# Crystals that contain tellurium: degree of spin polarisation near the Fermi level, net spin moment per atom and density of states near the Fermi level

For 10 crystals that contain tellurium, I ran LDA calculations in CP2K 2026.2 and collected the degree of spin polarisation near the Fermi level, net spin moment per atom and density of states near the Fermi level in the table below. All geometries come from an earlier relaxation with PBE+D3(BJ). Unlike the other columns, the mean atomic mass comes from the formula, not from the calculations.

```
crystal    structure  mean atomic mass (u)  degree of spin polarisation (%)  net moment per atom (μB)  DOS within 0.2 eV of the Fermi level (states/eV per atom)
VAlTe4         P-6m2                  98.1                             30.3                      0.14                                                       0.58
Fe4Te3Se        P4mm                  85.6                             17.0                      1.11                                                       0.68
Mn2Sb2Te5      P-3m1                 110.2                             10.4                      1.08                                                       0.21
ZrVTe2Se2         Pm                  92.6                             57.3                      0.21                                                       0.57
VInTe3          P3m1                 109.7                             94.1                      0.40                                                       0.66
LaVTe4          P2/m                 116.7                             56.2                      0.23                                                       0.85
ScVTe4         P-6m2                 101.0                              1.2                      0.15                                                       0.59
Fe2TeSe       P4/nmm                  79.6                             14.1                      1.07                                                       0.76
MnInBiTe4        R3m                 127.0                             11.8                      0.66                                                       0.40
VMn2SbTe5       P3m1                 102.3                             63.3                      1.29                                                       0.61
```

VAlTe4 sits at the low end with a net spin moment per atom of 0.14 μB, and VMn2SbTe5 at the high end with 1.29 μB. I could not find a consistent link between the density of states near the Fermi level and the net spin moment per atom in these data. Averaged over the 6 entries that contain vanadium, the net spin moment per atom is 0.40 μB. The remaining crystals average 0.98 μB.